This table gives calculated values of the formation energy, volume per atom and effective hole mass for 8 crystals of space group Cm, with every calculation done in VASP at the TPSS level. However, such calculations say nothing about whether all of these crystals can be made, and some exist only as theoretical structures.

```
crystal	formation energy (eV/atom)	volume per atom (Å³)	hole mass (mₑ)
Mg3CdSe2S2	-1.2076	25.6	0.596
Mg3CdSe4	-1.1564	27.5	0.483
GeC7	0.7007	7.3	0.552
Ge3C5	0.7074	10.7	0.406
Y2SiGeO7	-3.0043	13.7	2.895
AlGaIn4As3P3	-0.2601	25.7	0.095
Al2In4As3P3	-0.2947	25.6	0.142
ScAl3O6	-3.1952	10.4	3.731
```

The formation energy and the effective hole mass appear to be inversely linked, since a higher formation energy generally comes with a smaller effective hole mass in this set. An example that breaks the trend is GeC7, whose formation energy of 0.7007 eV/atom is higher than the -0.2947 eV/atom of Al2In4As3P3, but whose effective hole mass of 0.552 mₑ is larger than the 0.142 mₑ of Al2In4As3P3. At 3.731 mₑ, the effective hole mass of ScAl3O6 is the largest in the table, whereas AlGaIn4As3P3 has the smallest effective hole mass, with 0.095 mₑ.